For 12 crystals that contain magnesium, we calculated minimum direct gaps with mTASK, using VASP 6.6.1. The results are given in the following table. The geometries were taken from an earlier relaxation with r2SCAN. Only the mean atomic mass is not a calculated quantity here. It is fixed by the formula.

| crystal | mean atomic mass (u) | minimum direct gap (eV) |
|---|---|---|
| Mg2C3 (C2/m) | 16.93 | 3.24 |
| MgO (rock salt) | 20.15 | 7.67 |
| CaMg2PN (P4/mmm) | 26.73 | 1.72 |
| MgZnO2 (R3m) | 30.42 | 3.06 |
| Mg2TaAlO6 (Fm-3m) | 35.25 | 5.03 |
| CaMg2AsN (P4/mmm) | 35.52 | 1.44 |
| CaMg2BiN (P4/mmm) | 62.34 | 0.87 |
| Mg3Hg2S5 (I-4m2) | 63.44 | 2.16 |
| Mg2TeSe (P3m1) | 63.80 | 4.61 |
| MgTe (zinc blende) | 75.95 | 5.31 |
| MgTe (NiAs type) | 75.95 | 4.45 |
| MgZn2Te3 (Cmc2_1) | 89.64 | 3.10 |

Among these crystals, MgO has the largest minimum direct gap (7.67 eV), while CaMg2BiN has the smallest (0.87 eV). In this table, the mean atomic mass and the minimum direct gap show no clear relation to each other. Mg2TaAlO6 and CaMg2AsN have nearly the same mean atomic mass (35.25 u and 35.52 u), but their minimum direct gap differs clearly: 5.03 eV against 1.44 eV. The 3 crystals that contain calcium have a mean minimum direct gap of 1.34 eV, the others one of 4.29 eV.